Distance to the site's neighbours and change in volume per atom of point defects in crystals that contain bromine

For 11 point defects in crystals that contain bromine, the distance to the site's neighbours and change in volume per atom were calculated with PET-OMat-S+D3(BJ) using UPET 0.3.1, and the results are collected below.

```
crystal,crystal structure,defect,mean distance to neighbours (Å),change in volume (%)
MgBr2,CdI2 type,"25% In, −0.5% biaxial strain in the (0001) plane",2.836,3.2
NbSeSBr2,C2/m,"Sb-doped, cell of 30 atoms",2.510,1.7
AuBr,P4_2/ncm,"12.5% Cd, +1.2% biaxial strain in the (001) plane",2.770,1.6
NbBr4,C2/m,4.17% Te,2.716,0.7
BeBr2,Ibam,"Se-doped, cell of 30 atoms",2.165,-0.4
Hg3Te2Br2,I2_13,"S-doped, cell of 28 atoms",2.461,-0.8
SiPBr,Ima2,"S-doped, cell of 30 atoms",2.161,-1.6
NiIBr,R3m,"S-doped, cell of 24 atoms",2.289,-2.1
MgCdI2Br2,Pmm2,"Se-doped, cell of 24 atoms",2.575,-2.2
Mg2IBr3,P3m1,25% S,2.463,-2.4
LaCeBr6,P-6,16.7% S,3.316,-6.2
```

Knowing the distance to the site's neighbours of a crystal in this table tells you little about its change in volume per atom.